# Computed surface energy, mean nearest-neighbour distance and band gap of selected films that contain magnesium

Using PBEsol as implemented in Quantum ESPRESSO, the surface energy, mean nearest-neighbour distance and band gap of 19 films that contain magnesium were calculated. The results are shown below.

| crystal | crystal structure | film | surface energy (J/m²) | mean nearest-neighbour distance (Å) | band gap (eV) |
|---|---|---|---|---|---|
| MgC2(001) | I4/mmm | 11.2 Å | 1.1 | 1.57 | 2.008 |
| MgO2(11-20) | R-3m | 4.8 Å | 1.6 | 1.65 | 1.983 |
| MgSiN2(110) | I-42d | 11.4 Å | 2.2 | 1.81 | 2.706 |
| MgGeN2(010) | Pna2_1 | 9.9 Å | 1.8 | 1.88 | 2.169 |
| MgZn3O4(010) | Cm | 8.1 Å | 1.1 | 1.92 | 1.715 |
| MgO(10-10) | wurtzite | 11.4 Å | 1.4 | 1.93 | 2.884 |
| MgSnO3(0001) | R-3 | 4.7 Å | 0.9 | 1.94 | 3.148 |
| MgZnNF(11-20) | P-6m2 | 7.0 Å | 0.6 | 1.94 | 1.433 |
| Mg2ZnCdO4(110) | P4mm | 4.4 Å | 0.7 | 2.10 | 1.474 |
| MgSnCS(11-20) | R3m | 3.8 Å | 0.6 | 2.13 | 0.869 |
| MgCuP(100) | Pnma | 6.5 Å | 1.0 | 2.39 | 0.000 |
| MgCd2S3(11-20) | P3m1 | 6.1 Å | 0.5 | 2.43 | 2.149 |
| MgHg2Te2S(100) | Imm2 | 8.9 Å | 0.3 | 2.62 | 0.585 |
| Mg2AsI(11-20) | P3m1 | 4.1 Å | 0.4 | 2.72 | 1.326 |
| YMgRu(010) | Cmcm | 13.6 Å | 1.5 | 2.75 | 0.000 |
| Li2MgPb(0001) | P6_3/mmc | 17.3 Å | 0.3 | 2.85 | 0.000 |
| MgAl2(0001) | CdI2 type | 21.5 Å | 1.1 | 2.90 | 0.000 |
| Li2MgTl(110) | Heusler | 4.7 Å | 0.6 | 2.95 | 0.000 |
| YMgTl(10-10) | P-62m | 12.9 Å | 1.3 | 2.98 | 0.000 |

Among the 5 crystals that contain oxygen, the band gap averages 2.241 eV, while the others average 0.946 eV. Where the band gap is larger, the mean nearest-neighbour distance is mostly smaller. Not every pair follows the pattern. For MgSnO3(0001) and MgO2(11-20), the band gaps are 3.148 eV and 1.983 eV, so MgSnO3(0001) has the larger band gap, yet the mean nearest-neighbour distances are 1.94 Å and 1.65 Å, and the mean nearest-neighbour distance of MgSnO3(0001) is the larger one.